Listed here are density of states near the Fermi level, formation energy and volume per atom for 10 crystals that contain carbon. The values were obtained from calculations with PBEsol in VASP 6.6.1.

```
crystal          DOS within 0.2 eV of the Fermi level (states/eV per atom)  formation energy (eV/atom)  volume per atom (Å³)
Si3Ge2C (Imm2)                                                        0.09                      0.1455                 16.82
Na6CS (R-3m)                                                          0.16                      0.2457                 19.45
Ta3CrCN3 (Pm)                                                         0.16                     -0.9599                 10.15
Si5SnC4 (R3m)                                                         0.23                      0.8196                 13.84
TiMo3CN3 (P3m1)                                                       0.31                     -0.8311                  9.83
GeSn5C2 (R3m)                                                         0.33                      0.5146                 21.69
Ga2Au2C3 (R3m)                                                        0.41                      1.0980                 13.90
Ta3V3C2N (P3)                                                         0.43                     -0.7197                 12.01
Nb3VC2N2 (P3m1)                                                       0.58                     -0.7810                 10.42
TiMoC (P31m)                                                          0.61                     -0.5563                 12.29
```

No consistent tendency links the volume per atom to the density of states near the Fermi level among the listed crystals. At the top of the range in density of states near the Fermi level stands TiMoC with 0.61 states/eV per atom. At the bottom stands Si3Ge2C with 0.09 states/eV per atom.